Maximum gap near the Fermi level and maximum shift of a host atom of point defects in crystals that contain bromine

The maximum gap near the Fermi level and maximum shift of a host atom listed here for 13 point defects in crystals that contain bromine are calculated values (PBE+D3(BJ), VASP).

```
crystal     crystal structure                                                                       defect  max. gap near the Fermi level (eV)  max. shift of a host atom (Å)
Mg2BrCl3                 P3m1                                   Cl vacancy (site 2 of 3), cell of 23 atoms                                 2.1                            0.1
CdHg3I3Br5               Pmm2                   Cd-on-Hg antisite (next to 2 Br and 2 I), cell of 24 atoms                                 1.3                            0.1
Hf2BrN2Cl                 R3m                                    N vacancy (site 2 of 2), cell of 23 atoms                                 1.2                            0.1
ZrBrN                    Pmmn                                                  N vacancy, cell of 23 atoms                                 1.4                            0.1
MgBr2               CdI2 type  Li interstitial, −0.5% biaxial strain in the (0001) plane, cell of 28 atoms                                 4.4                            0.2
TiBrN                    Pmmn                                                 Ti vacancy, cell of 23 atoms                                 1.2                            0.2
SbBrO                  P4/nmm                                                 Sb vacancy, cell of 23 atoms                                 1.7                            0.2
Ti2BrN2Cl                 R3m                                           N-on-Cl antisite, cell of 24 atoms                                 1.0                            0.3
SnPb2I4Br2               P3m1                                    I vacancy (site 2 of 4), cell of 35 atoms                                 1.3                            0.3
Sb4S4I3Br                  Pm                              I-on-S antisite (site 3 of 4), cell of 24 atoms                                 1.2                            0.4
SbSBr                    Pnma                                            Br interstitial, cell of 25 atoms                                 1.0                            0.9
TiPBr                    P3m1                                                 Ti vacancy, cell of 26 atoms                                 0.3                            1.2
AgSbBr4                  P2/m                                             O interstitial, cell of 25 atoms                                 1.1                            1.4
```

In this table, a larger maximum shift of a host atom usually comes with a smaller maximum gap near the Fermi level. Not every pair fits. Although the maximum shift of a host atom of the Li interstitial in MgBr2 is larger than that of the Cd-on-Hg antisite in CdHg3I3Br5 (0.2 Å, 0.1 Å), its maximum gap near the Fermi level, 4.4 eV, is larger than the 1.3 eV of the Cd-on-Hg antisite in CdHg3I3Br5. The maximum gap near the Fermi level is largest for the Li interstitial in MgBr2 (4.4 eV) and smallest for the Ti vacancy in TiPBr (0.3 eV).